# Calculated values for point defects in crystals that contain nitrogen, density of states near the Fermi level and change in volume per atom

For 7 point defects in crystals that contain nitrogen we calculated the density of states near the Fermi level and change in volume per atom with r2SCAN+SOC, using the unnamed code. The results are collected in the table below.

```
crystal,crystal structure,defect,DOS within 0.4 eV of the Fermi level (states/eV per atom),change in volume (%)
Y8C3N,R-3m,3.12% Hf,0.70,-1.077
MoN,P6_3mc,"Ge-doped, cell of 32 atoms",0.43,1.357
Sc3InN,Pm-3m,"C-doped, cell of 40 atoms",0.43,0.727
WN,WC type,25% F,0.41,7.532
Nb4N5,I4/m,5% P,0.26,2.902
TaMoN,P4/nmm,12.5% As,0.25,5.311
TaN,WC type,"S-doped, cell of 36 atoms",0.08,2.377
```

In most rows, a larger change in volume per atom is paired with a lower density of states near the Fermi level. Treat this as a tendency, not a rule. A counterexample: WN with 25% F (change in volume per atom 7.532 %, density of states near the Fermi level 0.41 states/eV per atom) and S-doped TaN (change in volume per atom 2.377 %, density of states near the Fermi level 0.08 states/eV per atom). The change in volume per atom of WN with 25% F is larger, yet its density of states near the Fermi level is higher. The change in volume per atom spans a range from −1.077 % for Y8C3N with 3.12% Hf up to 7.532 % for WN with 25% F.